### Results for the densities of states near the Fermi level of crystals that contain molybdenum

We calculated the densities of states near the Fermi level of 13 crystals that contain molybdenum with LDA (VWN), using FLEUR, and collected the results in the table below. Structural relaxation had been performed beforehand with r2SCAN. The column for mean atomic mass followed from the composition alone and did not depend on the calculations.

| crystal | structure | mean atomic mass (u) | DOS within 0.2 eV of the Fermi level (states/eV per atom) |
|---|---|---|---|
| TiNbMo2 | F-43m | 83 | 1.086 |
| TiMo8 | I4/mmm | 91 | 0.547 |
| VMo3N4 | P-3m1 | 49 | 0.433 |
| HfMoSi | P-62m | 101 | 1.045 |
| VMoSi3Ge | Amm2 | 51 | 0.373 |
| WMo3N4 | P-3m1 | 66 | 0.375 |
| AgPtW3Mo3 | Pmmm | 143 | 0.687 |
| Zr2WMoN4 | Cm | 65 | 0.319 |
| W4MoN5 | Cm | 90 | 0.528 |
| Zr4MoN5 | Immm | 53 | 0.442 |
| Ru3Mo | P6_3/mmc | 100 | 0.934 |
| NbMoSi | P-62m | 72 | 0.400 |
| MoN | P6_3/mmc | 55 | 0.389 |

Crystals with a higher mean atomic mass mostly showed a higher density of states near the Fermi level as well. Against this tendency, the mean atomic mass of Zr2WMoN4 (65 u) exceeded that of VMo3N4 (49 u), while the density of states near the Fermi level of Zr2WMoN4, at 0.319 states/eV per atom, was lower than that of VMo3N4, at 0.433 states/eV per atom.